Films with (110) faces and their electron affinity and band gap

This section reports the electron affinity and band gap of 9 films with (110) faces. The values were computed at the PBE+D3(BJ) level using VASP. Each crystal structure had first been relaxed using PBE.

| crystal | crystal structure | film | electron affinity (eV) | band gap (eV) |
|---|---|---|---|---|
| ZnGeP2(110) | I-42d | 5.8 Å | 5.1 | 0.33 |
| CdSe(110) | zinc blende | 13.2 Å | 4.6 | 1.11 |
| ZnSe2(110) | Pa-3 | 9.0 Å | 4.4 | 0.86 |
| GaAs(110) | zinc blende | 18.3 Å | 4.3 | 0.62 |
| Ge5Sn5H4(110) | – | 11 Å, H-capped, H at the surface | 4.1 | 0.33 |
| AgGaS2(110) | I-42d | 4.1 Å | 3.9 | 2.44 |
| KAg3Se2(110) | C2/m | 12.7 Å | 3.3 | 1.51 |
| MgO(110) | rock salt | 22.5 Å | 2.5 | 2.11 |
| CaO(110) | rock salt | 5.1 Å | 1.9 | 1.36 |

Where the electron affinity is larger, the band gap is mostly smaller. The tendency does not hold for CdSe(110) and Ge5Sn5H4(110). Of the two, CdSe(110) has the larger electron affinity, at 4.6 eV compared with 4.1 eV. Its band gap, however, is larger: 1.11 eV compared with 0.33 eV.